Computed densities of selected crystals that contain nitrogen

The calculations used revPBE as implemented in GPAW 26.7.0. They were carried out for 15 crystals that contain nitrogen. The table gives the resulting densities. The column of mean atomic mass was not calculated. It is derived from each formula.

```
crystal,structure,mean atomic mass (u),density (g/cm³)
Al2BN3,I-4m2,18,3.23
AlN,zinc blende,20,3.13
B2AsN,P3m1,28,4.57
Ti4CN3,Pm-3m,31,5.17
GaAlN2,P3m1,31,4.46
Al3InN4,Cmmm,31,5.33
VN,rock salt,32,6.04
YAlGaN3,Imm2,38,5.56
AlGaInN3,Imm2,42,6.59
InAlN2,P3m1,42,5.24
AlGaIn2N4,Pm,48,5.78
TaNbN,P3m1,96,11.56
TaMoN,P3m1,97,12.26
TaN,rock salt,97,14.86
TaN,WC type,97,14.65
```

- The mean atomic mass and the density tend to rise together. This holds for most, though not necessarily all, entries.
- InAlN2 and VN go against this tendency. InAlN2 has the higher mean atomic mass, 42 u against 32 u. Yet its density is lower, 5.24 g/cm³ against 6.04 g/cm³.
- Despite heavier atoms, InAlN2 has the lower density. This follows from its volume per atom of 13.4 Å³. The corresponding value for VN is 8.9 Å³. The volume ratio exceeds the mass ratio.
- Taken together, the 4 crystals that contain tantalum average 13.33 g/cm³ in density. The remaining crystals average 5.01 g/cm³.
- The highest density in the table belongs to TaN (rock salt), with 14.86 g/cm³. The lowest belongs to AlN, with 3.13 g/cm³.